### Calculated band gap and mean nearest-neighbour distance for sheets that contain oxygen

The table lists 11 sheets that contain oxygen. For each one it gives the band gap and mean nearest-neighbour distance. All values were calculated with PBE in SIESTA 5.4.2.

```
crystal   band gap (eV)  mean nearest-neighbour distance (Å)
CuSn5O6            0.00                                2.157
ReWO6              0.00                                1.817
NiO                0.00                                1.918
RuCl2O             0.00                                2.126
CrWO6              0.98                                1.725
GeSnSeO3           1.83                                2.116
CdSn5O6            1.89                                2.227
PbO                2.45                                2.379
SnPbO2             2.51                                2.314
SrBi2O4            2.58                                2.187
MgSn5O6            2.77                                2.183
```

Crystals with a larger band gap tend to have a larger mean nearest-neighbour distance as well. The trend is not strict. For MgSn5O6 the band gap is 2.77 eV, for PbO it is 2.45 eV. So MgSn5O6 has the larger band gap. But the mean nearest-neighbour distance of MgSn5O6 (2.183 Å) is smaller than that of PbO (2.379 Å). There is a further exception. CrWO6 has a larger band gap than CuSn5O6, 0.98 eV against 0.00 eV. Its mean nearest-neighbour distance, however, is smaller. The values are 1.725 Å for CrWO6 and 2.157 Å for CuSn5O6.